# Calculated lattice parameter a and Young's modulus of crystals of space group P2 that contain silicon

Here you will find 15 crystals of space group P2 that contain silicon, each with its lattice parameter a and Young's modulus. None of these values are measured. They come from PET-OMAD-S calculations run in UPET 0.3.1.

| crystal | a (Å) | Young's modulus (GPa) |
|---|---|---|
| Zr3WSi5Ge3 | 5.0049 | 230.60 |
| Hf3WSi5Ge3 | 4.9715 | 240.49 |
| ZrTiTaSi6 | 4.7884 | 241.25 |
| Ti3WSi5Ge3 | 4.7996 | 259.39 |
| ZrTaNbSi6 | 4.8152 | 262.81 |
| ZrTiWSi6 | 4.7499 | 265.98 |
| ZrTaVSi6 | 4.7232 | 267.25 |
| ZrTaMoSi6 | 4.7452 | 276.11 |
| ZrTaWMoSi8 | 5.9811 | 276.44 |
| HfTiWSi6 | 4.7389 | 277.32 |
| TiNbMoSi6 | 4.6805 | 286.88 |
| ZrTaWSi6 | 4.7480 | 286.90 |
| TiNbWSi6 | 4.6861 | 297.53 |
| TiVWSi6 | 4.6044 | 309.43 |
| WMoSi4 | 4.5746 | 332.20 |

As a rule, the lattice parameter a is smaller where the Young's modulus is higher. This is a tendency, not a strict law. ZrTaWMoSi8 and ZrTiTaSi6 go against this tendency. ZrTaWMoSi8 has the higher Young's modulus of the two (276.44 GPa against 241.25 GPa), yet its lattice parameter a (5.9811 Å) is larger than that of ZrTiTaSi6 (4.7884 Å). ZrTaWMoSi8 has the largest lattice parameter a in the table, at 5.9811 Å. The smallest lattice parameter a belongs to WMoSi4, at 4.5746 Å.